The table covers 13 crystals of space group R-3m. Their Young's modulus, transverse speed of sound, mean nearest-neighbour distance and formation energy were obtained from calculations with SevenNet-l3i5 in SevenNet 0.13.0.

\begin{tabular}{lrrrr}
\hline
crystal & Young's modulus (GPa) & transverse speed of sound (km/s) & mean nearest-neighbour distance (Å) & formation energy (eV/atom) \\
\hline
Ba2SrZr2Nb2O12 & 228.12 & 4.088 & 2.181 & -2.9837 \\
Na4LiF5 & 65.43 & 3.107 & 2.280 & -2.7795 \\
Mg2Al3GaO8 & 226.77 & 4.766 & 1.949 & -2.7628 \\
Gd2SeO & 118.10 & 2.265 & 2.618 & -2.2044 \\
HfTi4N5 & 348.40 & 4.305 & 2.149 & -1.7645 \\
NbV2B6 & 384.07 & 5.144 & 1.948 & -0.6978 \\
ZrGeN2 & 75.41 & 2.110 & 2.315 & -0.4142 \\
Al4NiRu & 52.32 & 2.003 & 2.453 & -0.4067 \\
Sn2SeS3 & 45.07 & 1.988 & 2.630 & -0.3584 \\
Sn2Se3S & 36.81 & 1.676 & 2.696 & -0.3401 \\
Sn2Te3Se & 20.02 & 1.145 & 2.894 & -0.1390 \\
Re2W3 & 246.52 & 2.139 & 2.705 & 0.0393 \\
InCu2N & 40.41 & 1.348 & 2.272 & 0.5491 \\
\hline
\end{tabular}

Across the table, transverse speed of sound and Young's modulus largely rise together. Na4LiF5 has a higher transverse speed of sound than Re2W3, 3.107 km/s against 2.139 km/s, but a lower Young's modulus, 65.43 GPa against 246.52 GPa. This runs against the trend.

ZrGeN2 and Re2W3 are close in transverse speed of sound, at 2.110 km/s and 2.139 km/s, yet their Young's modulus differs markedly, 75.41 GPa for ZrGeN2 and 246.52 GPa for Re2W3. The transverse speed of sound ranges from 1.145 km/s for Sn2Te3Se to 5.144 km/s for NbV2B6. The mean transverse speed of sound is 1.603 km/s for the 3 crystals that contain tin and 3.127 km/s for all others.